**Crystals that contain rhenium: maximum atomic spin moment and density of states near the Fermi level**

VASP calculations at the r2SCAN+rVV10 level gave the maximum atomic spin moment and density of states near the Fermi level of the 7 crystals that contain rhenium listed here. Before these calculations, each structure was relaxed with PBE+D3(BJ). No calculation enters the mean atomic mass, which follows from the formula.

```
crystal    structure  mean atomic mass (u)  max. spin moment of an atom (μB)  DOS within 0.2 eV of the Fermi level (states/eV per atom)
Re2Te3Se        P3m1                 139.0                              1.01                                                        0.5
ReMoTe4        P-6m2                 132.1                              1.00                                                        0.3
Re2TeSe3        P3m1                 122.8                              0.88                                                        0.6
TaReSe2S2       P3m1                  98.2                              0.56                                                        0.6
NbReS4         P-6m2                  67.9                              0.55                                                        0.5
ZrReS4         P-6m2                  67.6                              0.14                                                        0.5
ReMo2S6         P3m1                  63.4                              0.81                                                        0.3
```

The maximum atomic spin moment ranges from 0.14 μB for ZrReS4 to 1.01 μB for Re2Te3Se. Crystals with a higher mean atomic mass mostly have a larger maximum atomic spin moment. NbReS4 runs against this: its mean atomic mass is higher than that of ReMo2S6 (67.9 u against 63.4 u), but its maximum atomic spin moment is smaller (0.55 μB against 0.81 μB).